**Density, minimum direct gap, lattice parameter a and minimum optical phonon frequency of crystals with the fluorite structure**

For 7 crystals with the fluorite structure, the density, minimum direct gap, lattice parameter a and minimum optical phonon frequency were calculated with revPBE using GPAW, and the results are given below.

```
crystal  density (g/cm³)  minimum direct gap (eV)  a (Å)  min. optical phonon at Γ (cm⁻¹)
ZrO2                 6.1                     3.79  5.126                            210.7
MgF2                 3.2                     6.82  5.051                            210.9
BaF2                 4.5                     6.80  6.351                            150.6
SrF2                 4.0                     6.95  5.939                            178.2
CaF2                 3.0                     7.42  5.585                            208.9
CeO2                 6.9                     1.90  5.500                            242.4
CdF2                 5.9                     3.50  5.536                            175.5
```

- The density ranges from 3.0 g/cm³ for CaF2 to 6.9 g/cm³ for CeO2.
- A tendency is seen for the density to be lower where the minimum direct gap is larger.
- Against this tendency, the density of ZrO2 (6.1 g/cm³) is higher than that of CdF2 (5.9 g/cm³), even though the minimum direct gap of ZrO2 (3.79 eV) is larger than that of CdF2 (3.50 eV).
- For the series MgF2 3.2 g/cm³, CaF2 3.0 g/cm³, SrF2 4.0 g/cm³, BaF2 4.5 g/cm³, where only one element changes down its group, the density is not found to vary monotonically.